Crystals that contain gallium: band gaps

The values in this table are calculated band gaps for 13 crystals that contain gallium, obtained with MS2 as implemented in GPAW 26.7.0. Structures used here come from an earlier relaxation with PBEsol. The mean atomic mass is taken from the formula rather than from the calculations.

| crystal | structure | mean atomic mass (u) | band gap (eV) |
|---|---|---|---|
| GaInSbAs | P3m1 | 95.3 | 0.00 |
| AlGaIrRu | P4mm | 97.5 | 0.00 |
| AlGa2InAs4 | P3m1 | 72.6 | 0.33 |
| Ga2In2As3P | Pm | 78.1 | 0.51 |
| GaBP2 | R3m | 35.6 | 0.76 |
| GaAs | zinc blende | 72.3 | 0.83 |
| Ga3AlAs4 | Pc | 67.0 | 1.14 |
| GaAlAs2 | Pmc2_1 | 61.6 | 1.46 |
| GaAlP2 | P3m1 | 39.7 | 1.92 |
| AlGa2P3 | Imm2 | 43.2 | 1.92 |
| NaLiGa2Te4 | I-4 | 85.0 | 1.97 |
| MgGa3InCdO8 | R3m | 42.0 | 2.10 |
| AlGaO3 | R32 | 28.9 | 4.36 |

The mean atomic mass and the band gap tend to move in opposite directions: a higher mean atomic mass usually goes with a smaller band gap. NaLiGa2Te4 and GaBP2 go against this tendency. The mean atomic mass of NaLiGa2Te4 is higher (85.0 u against 35.6 u), yet its band gap is larger: 1.97 eV against 0.76 eV. The mean band gap is 0.71 eV for the 6 crystals that contain arsenic and 1.86 eV for the others.